**Computed change in volume per atom and maximum gap near the Fermi level of zirconium-doped crystals that contain oxygen**

Below are change in volume per atom and maximum gap near the Fermi level of 13 zirconium-doped crystals that contain oxygen. They come from r2SCAN calculations run in the unnamed code.

| crystal | crystal structure | defect | change in volume (%) | max. gap near the Fermi level (eV) |
|---|---|---|---|---|
| Al2O3 | Pbcn | Zr-doped, cell of 40 atoms | 3.20 | 5.14 |
| HfGeO4 | I4_1/a | Zr-doped, cell of 24 atoms | 0.37 | 4.81 |
| Sc3GaO6 | R-3 | Zr-doped, cell of 40 atoms | 0.84 | 4.75 |
| SrHfO3 | Pnma | Zr-doped, cell of 40 atoms | 0.22 | 4.70 |
| ScTaO4 | P2/c | Zr-doped, cell of 24 atoms | 1.15 | 4.48 |
| YTaO4 | C2/c | Zr-doped, cell of 24 atoms | -2.50 | 3.84 |
| MgTi2O5 | Cmcm | Zr-doped, cell of 48 atoms | 1.52 | 3.33 |
| MgTaNbO6 | P-42_1m | Zr-doped, cell of 36 atoms | 1.36 | 3.07 |
| SrHfTiPbO6 | Pmm2 | Zr-doped, cell of 40 atoms | 0.37 | 2.81 |
| BaTiO3 | Amm2 | Zr-doped, cell of 40 atoms | 1.68 | 2.73 |
| TaNbO5 | P2/m | Zr-doped, cell of 28 atoms | 1.50 | 2.55 |
| TaNO | P2_1/c | Zr-doped, cell of 24 atoms | 1.54 | 2.34 |
| LiLa2FeO6 | R-3 | Zr-doped, cell of 40 atoms | 0.20 | 1.02 |

Between the maximum gap near the Fermi level and the change in volume per atom, this table shows no clear connection. The change in volume per atom ranges from -2.50 % for Zr-doped YTaO4 to 3.20 % for Zr-doped Al2O3.